Table of net spin moment per atom and formation energy for crystals of three elements

We calculated the net spin moment per atom and formation energy of 16 crystals of three elements. The method was r2SCAN+rVV10, and the program was the unnamed code. The results are in the table.

| crystal | structure | net moment per atom (μB) | formation energy (eV/atom) |
|---|---|---|---|
| V3Ga3As8 | P-6 | 0.07 | 0.025 |
| Fe2NiPt5 | I4/mmm | 1.23 | -0.279 |
| Al2CoPd6 | Cm | 0.26 | -0.485 |
| BaEuSi4 | P-3m1 | 1.15 | -0.514 |
| ZnCoS2 | P-4m2 | 0.00 | -0.541 |
| Cu2ReCl6 | R-3 | 0.33 | -0.795 |
| NiCu3O4 | Fmmm | 0.35 | -0.869 |
| CrCuBr4 | P2/m | 0.50 | -0.976 |
| Ir3WO8 | Immm | 0.10 | -1.293 |
| Co2As2O7 | C2/m | 0.55 | -1.310 |
| InMoO4 | Cmmm | 0.17 | -2.010 |
| SrTi3O6 | P4/mmm | 0.20 | -3.078 |
| TiCoF6 | Fm-3m | 0.38 | -3.099 |
| SrEu3O4 | Pm-3m | 2.62 | -3.104 |
| TiTaO4 | I4_1md | 0.17 | -3.196 |
| HfCoF6 | Fm-3m | 0.38 | -3.301 |

The net spin moment per atom ranged from 0.00 μB for ZnCoS2 to 2.62 μB for SrEu3O4. Net spin moment per atom and formation energy showed no clear relation in this table.